## Crystals of space group Pnnm that contain selenium: band gaps

Listed here are 7 crystals of space group Pnnm that contain selenium with their band gaps, as calculated with PBE in Quantum ESPRESSO 7.5. The column of mean atomic mass needs no calculation, since the formula fixes it.

| crystal | band gap (eV) | mean atomic mass (u) |
|---|---|---|
| Mg3B2Se6 | 1.3 | 51.67 |
| FeHSe2 | 0.0 | 53.70 |
| FeSe2 | 0.4 | 71.26 |
| CuSe2 | 0.0 | 73.83 |
| RuSe2 | 0.6 | 86.34 |
| La4Se3N2 | 1.1 | 91.17 |
| InSe | 0.9 | 96.90 |

I find no clear connection between mean atomic mass and band gap among these crystals.